## Elastic constant C13 and Debye temperature of crystals of three elements

This table summarizes calculated values of elastic constant C13 and Debye temperature for 20 crystals of three elements. Each value comes from PBEsol, as implemented in GPAW.

```
crystal             C13 (GPa)  elastic Debye temperature (K)
InTlI2 (P4/mmm)          16.0                         120.74
CsZnBr3 (P6_3/mmc)        5.5                         125.47
Hg2SeS (R3m)             40.1                         152.56
Al2HgTe4 (I-4)           25.3                         182.76
CdSnSb2 (I-42d)          35.7                         185.03
CsCdP (P4/nmm)           12.6                         188.60
MgHg2S3 (P3m1)           42.0                         190.75
AlAgTe2 (I-42d)          43.4                         195.31
Mg2TeS (R3m)             29.8                         236.49
Zn2TeS (R3m)             36.1                         270.08
SrPt2O6 (P-31m)          61.7                         305.91
Na2HCl (R-3m)            13.7                         344.57
TiTaRu2 (P4/mmm)        219.6                         362.36
Ga2AsP (P-4m2)           57.2                         371.09
WSiAs (P4/nmm)          138.4                         382.79
Ga2CS (R3m)              40.0                         444.01
Fe2CoRh (P4/mmm)        194.8                         453.76
MnAl2Mo3 (P4mm)         154.6                         493.52
Si2SnC (I-42d)           89.8                         498.17
TiSi2C3 (I-4m2)         140.4                         722.02
```

- On the whole, the elastic constant C13 is higher where the Debye temperature is higher, although the trend is not strict.
- Among the departures from this tendency is Na2HCl. Its Debye temperature of 344.57 K exceeds the 152.56 K of Hg2SeS, whereas its elastic constant C13 (13.7 GPa) is lower than the 40.1 GPa found for Hg2SeS.
- The highest Debye temperature in the table belongs to TiSi2C3 (722.02 K), and the lowest to InTlI2 (120.74 K).
- If we separate the 3 crystals that contain carbon from the rest, their mean Debye temperature is 554.73 K, against 268.34 K for the others.